For 8 point defects in crystals that contain tellurium, the change in volume per atom, distance to the site's neighbours and maximum atomic spin moment were calculated with r2SCAN using the unnamed code, and the values are given below.

| crystal | crystal structure | defect | change in volume (%) | mean distance to neighbours (Å) | max. spin moment of an atom (μB) |
|---|---|---|---|---|---|
| CdCuAgSiTe4 | I-4 | Bi-doped, cell of 40 atoms | 2.502 | 2.952 | 0.1 |
| MgZnCd2TeS3 | Pm | Tl-doped, cell of 32 atoms | 1.613 | 2.817 | 0.2 |
| Cu2HgSiTe4 | I-42m | Bi-doped, cell of 40 atoms | 1.528 | 3.041 | 0.3 |
| Na2Cu2TeO6 | C2/m | N-doped, cell of 44 atoms | 0.366 | 1.928 | 0.7 |
| ZnTe | wurtzite | Ni-doped, cell of 36 atoms | -0.730 | 2.567 | 1.2 |
| Sr2NiTeO6 | I4/m | Ca-doped, cell of 50 atoms | -0.556 | 2.631 | 1.7 |
| Cd2TeSe | P-4m2 | V-doped, cell of 32 atoms | -0.881 | 2.649 | 2.4 |
| MnCd3Te4 | Pmm2 | Sb-doped, cell of 32 atoms | -0.298 | 2.767 | 4.4 |

A tendency is seen for the maximum atomic spin moment to fall as the change in volume per atom rises: a larger change in volume per atom mostly goes with a smaller maximum atomic spin moment. Against the trend, a larger change in volume per atom is found for Sb-doped MnCd3Te4 than for Ni-doped ZnTe (-0.298 % and -0.730 %), whereas the maximum atomic spin moment of Sb-doped MnCd3Te4 is larger: 4.4 μB, compared with 1.2 μB. The mean maximum atomic spin moment is 0.4 μB for the 3 crystals that contain copper and 2.0 μB for all others. Of all entries, Sb-doped MnCd3Te4 has the largest maximum atomic spin moment, at 4.4 μB, while Bi-doped CdCuAgSiTe4 has the smallest, at 0.1 μB.